The table lists density, volume per atom and minimum direct gap for 12 crystals of space group Fm-3m that contain chlorine. All values were calculated with r2SCAN in VASP.

| crystal | density (g/cm³) | volume per atom (Å³) | minimum direct gap (eV) |
|---|---|---|---|
| K2NaSbCl6 | 2.43 | 29.81 | 3.58 |
| K3SbCl6 | 2.19 | 34.25 | 3.68 |
| Na3YCl6 | 2.13 | 28.87 | 4.67 |
| Cs2NaSbCl6 | 3.32 | 31.19 | 3.57 |
| Rb3BiCl6 | 2.95 | 38.12 | 4.45 |
| Rb2NaSbCl6 | 2.90 | 30.24 | 3.58 |
| Tl2PtCl6 | 5.72 | 26.34 | 1.85 |
| Rb2TeCl6 | 3.12 | 30.20 | 3.00 |
| Cs2PbCl6 | 3.89 | 32.55 | 1.71 |
| K2YAuCl6 | 3.21 | 29.87 | 3.06 |
| Cs2HfCl6 | 3.81 | 31.85 | 4.70 |
| Cs2PtCl6 | 4.08 | 30.50 | 2.27 |

The volume per atom and the minimum direct gap show no clear relation in this table. Rb2NaSbCl6 and Cs2PtCl6 match closely in volume per atom (30.24 Å³, 30.50 Å³). They part clearly in minimum direct gap (3.58 eV, 2.27 eV).

Along K2NaSbCl6 29.81 Å³, Rb2NaSbCl6 30.24 Å³, Cs2NaSbCl6 31.19 Å³, one element moves down a group. The volume per atom goes up without a break. The volume per atom spans from 26.34 Å³ for Tl2PtCl6 to 38.12 Å³ for Rb3BiCl6.